The data set covers 14 crystals that contain titanium. Their density of states near the Fermi level, density and mean nearest-neighbour distance are computed values, from rev-vdW-DF2 calculations run in VASP. Mean atomic mass depends only on the formula, so it is listed as given rather than computed.

```
crystal	structure	DOS within 0.2 eV of the Fermi level (states/eV per atom)	mean atomic mass (u)	density (g/cm³)	mean nearest-neighbour distance (Å)
TiAl	CsCl type	1.164	37	3.900	2.7458
TiZn3	Cu3Au type	0.809	61	6.851	2.7549
LaTiAl4	P6/mmm	0.626	49	4.080	2.7575
TiNbS4	P-6m2	0.561	45	3.897	2.4575
TiPdTe4	P-3m1	0.523	111	7.026	2.7413
Ti2TeSeS2	P3m1	0.503	61	4.649	2.5146
TiPt2Te3Se3	P3m1	0.460	118	8.245	2.6250
TiSi2SnC2	P3m1	0.441	41	4.758	2.0753
TiNb2PdSi4	Pm	0.436	57	6.183	2.5428
TiH2	I4/mmm	0.397	17	3.888	1.9083
TiMoTe3Se	P3m1	0.370	101	6.732	2.6845
Ti2CS2	I4/mmm	0.343	34	3.279	2.2349
TiTaC2	Pmmn	0.305	63	9.870	2.1821
HfTiSe2S2	Pm	0.127	75	5.659	2.5003
```

- Crystals with a higher density of states near the Fermi level generally also have a larger mean nearest-neighbour distance, although the pattern is not without exceptions.
- The trend does not hold for TiNbS4 and TiMoTe3Se. Although TiNbS4 has the higher density of states near the Fermi level of the two (0.561 states/eV per atom versus 0.370 states/eV per atom), its mean nearest-neighbour distance of 2.4575 Å is smaller than that of TiMoTe3Se (2.6845 Å).
- The largest mean nearest-neighbour distance in the table belongs to LaTiAl4 (2.7575 Å), and the smallest to TiH2 (1.9083 Å).